### Effective electron mass and minimum direct gap computed for crystals that contain lithium

Below are the effective electron mass and minimum direct gap of 8 crystals that contain lithium. The calculations used PBE+D3 as implemented in Quantum ESPRESSO. Before the calculations, each structure was relaxed using PBEsol. Unlike the other columns, the mean atomic mass is fixed by the formula alone.

```
crystal  structure  mean atomic mass (u)  electron mass (mₑ)  minimum direct gap (eV)
LiBiF6         R-3                    41               1.285                      2.9
LiSbF6         R-3                    30               1.056                      5.1
Li5SbO       F-43m                    25               0.133                      0.8
LiAsF6         R-3                    24               1.278                      5.3
Li5SbO5       C2/m                    21               0.550                      3.5
LiPF6          R-3                    19               0.854                      8.0
Li5AsO       F-43m                    18               0.091                      0.5
Li5PO        F-43m                    12               0.155                      0.7
```

There is a tendency for the minimum direct gap to be larger when the effective electron mass is larger. The tendency does not hold for LiBiF6 and LiPF6. Although LiBiF6 has a larger effective electron mass (1.285 mₑ against 0.854 mₑ), its minimum direct gap of 2.9 eV is smaller than the 8.0 eV of LiPF6.